I ran 6 crystals that contain aluminium through VASP 6.6.1 at the PBE+rVV10L level. The table gives their band gaps. All crystal structures come from an earlier relaxation with PBE. The mean atomic mass follows from the formula alone. The calculations don't give it.

```json
[
  {"crystal": "AlBSbAs (R3m)", "mean atomic mass (u)": 58.6, "band gap (eV)": 0.7},
  {"crystal": "AlGaCu2Te4 (I-4)", "mean atomic mass (u)": 91.8, "band gap (eV)": 0.5},
  {"crystal": "AlGaInAs3 (Imm2)", "mean atomic mass (u)": 72.7, "band gap (eV)": 0.2},
  {"crystal": "AlCoAgO3 (Imm2)", "mean atomic mass (u)": 40.3, "band gap (eV)": 0.0},
  {"crystal": "Al9CdFeMo (P-6m2)", "mean atomic mass (u)": 42.3, "band gap (eV)": 0.0},
  {"crystal": "Al4Ni3 (C2/m)", "mean atomic mass (u)": 40.6, "band gap (eV)": 0.0}
]
```

There is a rough trend. A higher mean atomic mass mostly comes with a larger band gap. Compare AlGaCu2Te4 with AlBSbAs. AlGaCu2Te4 has a higher mean atomic mass (91.8 u against 58.6 u). Its band gap, though, is smaller: 0.5 eV against 0.7 eV.